The following table contains calculated values of the mean nearest-neighbour distance and effective electron mass for 7 sheets that contain indium. The calculations were carried out in VASP with HSE06.

| crystal | mean nearest-neighbour distance (Å) | electron mass (mₑ) |
|---|---|---|
| InI3 | 2.93 | 1.337 |
| InBr3 | 2.69 | 0.610 |
| InSiTe3 | 2.56 | 0.339 |
| InCl3 | 2.53 | 0.732 |
| In2Si2Te5S | 2.46 | 0.364 |
| InSiTeS2 | 2.31 | 0.522 |
| InSiS3 | 2.24 | 0.273 |

The mean nearest-neighbour distance ranges from 2.24 Å for InSiS3 to 2.93 Å for InI3. A larger effective electron mass tends to go with a larger mean nearest-neighbour distance in this table. This does not hold for InSiTeS2 and InSiTe3. The effective electron mass of InSiTeS2 is larger (0.522 mₑ against 0.339 mₑ), but its mean nearest-neighbour distance is smaller (2.31 Å against 2.56 Å).